Comparison of crystals of space group Imm2 that contain oxygen by calculated band gap and volume per atom

Listed below are the band gap and volume per atom of 12 crystals of space group Imm2 that contain oxygen, as calculated with r2SCAN in VASP.

| crystal | band gap (eV) | volume per atom (Å³) |
|---|---|---|
| HfSiO4 | 5.40 | 23.4 |
| BaSrHf2O6 | 4.44 | 14.0 |
| TiSiO4 | 4.41 | 21.0 |
| BaSrZr2O6 | 4.01 | 14.4 |
| ZrHfTi2O8 | 2.75 | 11.5 |
| Cd2SiH2O5 | 2.73 | 14.0 |
| BaSrTi2O6 | 2.39 | 12.5 |
| ZrHfTiO6 | 2.14 | 10.3 |
| ZrNbSnPbO6 | 0.00 | 14.1 |
| LiLaRu2O6 | 0.00 | 11.4 |
| HfTaGeO6 | 0.00 | 10.2 |
| HfTi2TaO8 | 0.00 | 11.4 |

A steady rise in the band gap is observed when a single element is replaced by its heavier group homologues (BaSrTi2O6 2.39 eV, BaSrZr2O6 4.01 eV, BaSrHf2O6 4.44 eV). In most cases, the volume per atom is larger where the band gap is larger. The tendency does not hold for ZrHfTi2O8 and ZrNbSnPbO6. With a band gap of 2.75 eV, ZrHfTi2O8 exceeds ZrNbSnPbO6 (0.00 eV), but its volume per atom, 11.5 Å³, is smaller than that of ZrNbSnPbO6, 14.1 Å³. The tendency is also broken by BaSrHf2O6 and BaSrZr2O6. The band gap of BaSrHf2O6 (4.44 eV) is larger than that of BaSrZr2O6 (4.01 eV), but the volume per atom of BaSrHf2O6 (14.0 Å³) is smaller than the 14.4 Å³ reported for BaSrZr2O6.